The 12 crystals with the rock-salt structure in the table are listed with their density, lattice parameter a and band gap. These were obtained from calculations with r2SCAN+D3(BJ) in GPAW 26.7.0.

```
crystal  density (g/cm³)  a (Å)  band gap (eV)
KI                   3.2  7.010            4.7
NaI                  3.8  6.397            4.6
CsH                  3.5  6.321            2.6
LiI                  4.2  5.962            5.0
NaBr                 3.3  5.893            5.1
AuBr                 9.8  5.726            0.0
NaCl                 2.3  5.553            6.1
BaO                  5.9  5.552            2.3
CaO                  3.4  4.786            4.2
NaF                  2.9  4.578            7.3
GaN                  7.4  4.215            1.1
LiF                  2.7  4.004           10.2
```

The highest density belongs to AuBr (9.8 g/cm³), the lowest density to NaCl (2.3 g/cm³). A higher density generally goes with a smaller band gap.

An exception: LiI, with a higher density than CaO (4.2 g/cm³ against 3.4 g/cm³), has a band gap of 5.0 eV, which is larger than the 4.2 eV of CaO. Mean density: 3.1 g/cm³ for the 4 crystals that contain sodium, 5.0 g/cm³ for the rest.